# Crystals that contain nickel: longitudinal speed of sound, maximum zone-centre phonon frequency without LO shift, density and shear modulus

9 crystals that contain nickel, longitudinal speed of sound, maximum zone-centre phonon frequency without LO shift, density and shear modulus. All values calculated with MACE-MPA-0 in MACE.

<table>
<tr><th>crystal</th><th>structure</th><th>longitudinal speed of sound (km/s)</th><th>max. phonon at Γ, no LO shift (cm⁻¹)</th><th>density (g/cm³)</th><th>shear modulus (GPa)</th></tr>
<tr><td>FeNiSb</td><td>P-62m</td><td>4.09</td><td>259.73</td><td>8.577</td><td>22</td></tr>
<tr><td>NiCu4Sn</td><td>C2</td><td>4.47</td><td>232.15</td><td>8.960</td><td>40</td></tr>
<tr><td>Ta2Ni3</td><td>P4/nmm</td><td>4.65</td><td>203.02</td><td>12.917</td><td>76</td></tr>
<tr><td>Ni2SiGe</td><td>P2_1</td><td>5.37</td><td>338.89</td><td>7.483</td><td>45</td></tr>
<tr><td>TiFeCoNi</td><td>Pmm2</td><td>5.67</td><td>265.98</td><td>7.445</td><td>53</td></tr>
<tr><td>Ni3PdSi4</td><td>R3</td><td>5.96</td><td>347.87</td><td>6.865</td><td>51</td></tr>
<tr><td>AlNiRuMo</td><td>P4mm</td><td>6.01</td><td>257.08</td><td>8.682</td><td>89</td></tr>
<tr><td>CoNiPdSi6</td><td>Imm2</td><td>6.23</td><td>355.09</td><td>5.122</td><td>32</td></tr>
<tr><td>Ni3RuSi8</td><td>Cmmm</td><td>6.46</td><td>354.80</td><td>4.998</td><td>36</td></tr>
</table>

The highest density belongs to Ta2Ni3, at 12.917 g/cm³. The lowest belongs to Ni3RuSi8, at 4.998 g/cm³. In most cases, the higher the maximum zone-centre phonon frequency without LO shift, the lower the density. Against the tendency: maximum zone-centre phonon frequency without LO shift 338.89 cm⁻¹ for Ni2SiGe and 265.98 cm⁻¹ for TiFeCoNi, density 7.483 g/cm³ and 7.445 g/cm³. The density of Ni2SiGe is thus higher despite its higher maximum zone-centre phonon frequency without LO shift. Of the crystals listed, 4 contain silicon. Their mean density is 6.117 g/cm³, against 9.316 g/cm³ for the others.